# Calculated defect formation energy and maximum shift of a host atom of point defects in crystals that contain cobalt

This table contains 14 point defects in crystals that contain cobalt together with their defect formation energy and maximum shift of a host atom. None of the values were taken from elsewhere, since I calculated all of them with PBEsol in the unnamed code.

| crystal | crystal structure | defect | defect formation energy (eV) | max. shift of a host atom (Å) |
|---|---|---|---|---|
| Co3IrSi4 | R3 | Si-on-Co antisite, cell of 32 atoms | 3.612 | 0.20 |
| CoNiPt2Si4 | Pm | Co-on-Pt antisite (next to 2 Co, 2 Pt and 6 Si), cell of 32 atoms | 0.378 | 0.15 |
| Ti3Al5Co4 | Pm | Al-on-Ti antisite (site 2 of 3), cell of 24 atoms | 0.704 | 0.12 |
| TiCo6Mo | P-6m2 | H interstitial, cell of 25 atoms | -0.137 | 0.12 |
| TaCo6Mo | P-6m2 | Co vacancy (site 2 of 2), cell of 23 atoms | 2.234 | 0.10 |
| TaCo2Ir | P4/mmm | Ir vacancy, cell of 31 atoms | 3.084 | 0.09 |
| MnFe6Co | Amm2 | Mn vacancy, cell of 31 atoms | 2.160 | 0.08 |
| ZnCoO2 | P-4m2 | Co-on-Zn antisite, cell of 32 atoms | 1.449 | 0.08 |
| YCo2Ge2 | I4/mmm | Y vacancy, cell of 24 atoms | 4.215 | 0.07 |
| CoRh | WC type | Rh vacancy, +2% biaxial strain in the (0001) plane, cell of 35 atoms | 2.633 | 0.07 |
| CeCo2Si2 | I4/mmm | Co-on-Ce antisite, cell of 25 atoms | 3.629 | 0.05 |
| TaNbCo6 | P-6m2 | H interstitial, cell of 25 atoms | -0.340 | 0.03 |
| Co3NiSi8 | Cmmm | Si vacancy (next to 2 Co and 2 Ni), cell of 23 atoms | 2.686 | 0.03 |
| CoNiCu | P3m1 | Co-on-Ni antisite, cell of 27 atoms | 0.040 | 0.01 |

The maximum shift of a host atom and the defect formation energy do not seem to be related in any clear way here. Of all the crystals in the table, the Si-on-Co antisite in Co3IrSi4 has the largest maximum shift of a host atom (0.20 Å) and the Co-on-Ni antisite in CoNiCu the smallest (0.01 Å). The defect energies are for neutral defects, with atoms taken from or added to the pure elements.